This entry collects 16 crystals that contain niobium. For each one, the elastic constant C12, transverse speed of sound and elastic constant C11 were calculated with MACE-MPA-0, and the runs were done in MACE 0.3.16. Calculations of this kind do not tell whether all of these crystals can be made, and some of them exist only on paper.

| crystal | C12 (GPa) | transverse speed of sound (km/s) | C11 (GPa) |
|---|---|---|---|
| Ba2ScNbSe6 (Fm-3m) | 30.6 | 1.7 | 80 |
| Nb2Cd3As4 (P-43m) | 47.3 | 1.7 | 82 |
| NbSi2 (I4/mmm) | 129.8 | 4.2 | 220 |
| Sr2MgNb2PbO9 (P-3m1) | 87.3 | 3.4 | 229 |
| NbNi2Si2 (I4/mmm) | 150.5 | 3.2 | 242 |
| NbCo6Ge6 (P6/mmm) | 129.7 | 3.0 | 282 |
| NbO2 (rutile) | 209.4 | 3.6 | 299 |
| K2NbVO6 (Fm-3m) | 84.0 | 5.0 | 337 |
| TaNb5C6 (P-6) | 216.4 | 3.2 | 343 |
| Hf3NbN4 (P4/mmm) | 247.6 | 3.1 | 449 |
| Ti2Nb3N5 (R-3m) | 192.0 | 4.1 | 472 |
| TaNbB2 (R-3m) | 142.5 | 4.4 | 526 |
| Ti3NbC4 (R-3m) | 143.6 | 5.9 | 530 |
| NbMo3C2N2 (P3m1) | 250.4 | 4.2 | 573 |
| Ta2Nb2VC5 (R3m) | 194.2 | 4.4 | 588 |
| TiTaNbC3 (I4mm) | 235.4 | 4.8 | 592 |

With an elastic constant C11 of 337 GPa, K2NbVO6 is close to TaNb5C6 at 343 GPa. Their transverse speeds of sound are not close, though, at 5.0 km/s and 3.2 km/s. By and large, the elastic constant C11 and the transverse speed of sound rise together here: where the elastic constant C11 is higher, the transverse speed of sound is usually higher too. Hf3NbN4 runs against this trend. Its elastic constant C11 is higher than that of NbSi2 (449 GPa against 220 GPa), yet its transverse speed of sound is lower (3.1 km/s against 4.2 km/s). Averaged over the 3 crystals that contain titanium, the transverse speed of sound is 4.9 km/s, compared with 3.5 km/s for the rest.